## Table of mean nearest-neighbour distance and minimum direct gap for sheets that contain selenium

Listed here are 11 sheets that contain selenium with their mean nearest-neighbour distance and minimum direct gap. The values were calculated with PBEsol+D3(BJ), using SIESTA 5.4.2.

```
crystal                               form  mean nearest-neighbour distance (Å)  minimum direct gap (eV)
GaSe         turned 180°, Se over a hollow                               2.4473                    1.650
Ga2In2TeSe3                       2 layers                               2.5350                    1.015
GaInSe2                       single layer                               2.5579                    1.801
SnSeS                             2 layers                               2.6265                    0.759
In4TeSe2S                     single layer                               2.6329                    1.559
SnSe2                             2 layers                               2.7282                    0.919
HgPbTeSe                          2 layers                               2.7958                    0.595
Sb2As2Te5Se                       2 layers                               2.8640                    0.488
BiSbSe3                           3 layers                               2.8644                    0.261
Bi2Se3                            2 layers                               2.8944                    0.552
BiSbTe2Se                         3 layers                               2.9740                    0.281
```

The mean nearest-neighbour distance is largest for BiSbTe2Se and smallest for GaSe, the two values being 2.9740 Å and 2.4473 Å. A larger minimum direct gap generally goes with a smaller mean nearest-neighbour distance in this table, with some exceptions. The tendency does not hold for GaInSe2 and GaSe. With a minimum direct gap of 1.801 eV, GaInSe2 exceeds GaSe (1.650 eV), while its mean nearest-neighbour distance of 2.5579 Å is larger than the 2.4473 Å of GaSe.